**Calculated minimum direct gaps, crystals that contain indium**

This table holds minimum direct gaps of 11 crystals that contain indium. None of it is measured. I calculated everything with rSCAN in GPAW 26.7.0. Before computing the values, I relaxed the structures with r2SCAN. I took the mean atomic mass from the formula, not from the calculations.

```
crystal    structure  minimum direct gap (eV)  mean atomic mass (u)
Sc3InO6           Pm                      3.3                 34.57
Al2GaInN4       P3m1                      1.5                 36.82
GaInSe2         I222                      0.2                 85.62
InCl            Cmcm                      1.5                 75.13
InS           I4/mcm                      0.4                 73.44
InS             Pnnm                      2.1                 73.44
In4AsP3        P-43m                      0.7                 78.39
InF3            R-3c                      5.1                 42.95
Al3InO6           Pm                      2.7                 29.18
ScInS2          R-3m                      1.5                 55.97
Al2InAsP2       Imm2                      1.5                 50.94
```

The minimum direct gap ranges from 0.2 eV for GaInSe2 to 5.1 eV for InF3. Where the mean atomic mass is higher, the minimum direct gap is mostly smaller. InS (Pnnm) and Al2GaInN4 go against this. InS (Pnnm) has the higher mean atomic mass (73.44 u against 36.82 u), yet its minimum direct gap is larger: 2.1 eV against 1.5 eV.